Table of densities of states near the Fermi level for crystals of space group Pmn2_1

Calculations with PW91, performed in FLEUR, yield the densities of states near the Fermi level of the 9 crystals of space group Pmn2_1 listed below. Before these calculations, the structures were relaxed with PBEsol. The mean atomic mass is determined by the formula alone and requires no calculation.

```
crystal   DOS within 0.2 eV of the Fermi level (states/eV per atom)  mean atomic mass (u)
NiPtSiGe                                                       0.30                  88.6
CuAg2Sn                                                        0.26                  99.5
TiMnSi2                                                        0.53                  39.7
NiPtSi2                                                        0.27                  77.5
NiPdSiGe                                                       0.30                  66.5
PdPtSiGe                                                       0.26                 100.6
NiPdGe2                                                        0.31                  77.6
HfMnSi2                                                        0.39                  72.4
PdPtSi2                                                        0.23                  89.4
```

The density of states near the Fermi level ranges from 0.23 states/eV per atom for PdPtSi2 to 0.53 states/eV per atom for TiMnSi2. The density of states near the Fermi level and the mean atomic mass tend to move in opposite directions across the table. The tendency does not hold for NiPtSiGe and NiPtSi2. With a density of states near the Fermi level of 0.30 states/eV per atom, NiPtSiGe exceeds NiPtSi2 (0.27 states/eV per atom), but the mean atomic mass of NiPtSiGe, 88.6 u, is higher than that of NiPtSi2, 77.5 u. A mean density of states near the Fermi level of 0.27 states/eV per atom is found for the 4 crystals that contain platinum, and one of 0.36 states/eV per atom for the rest.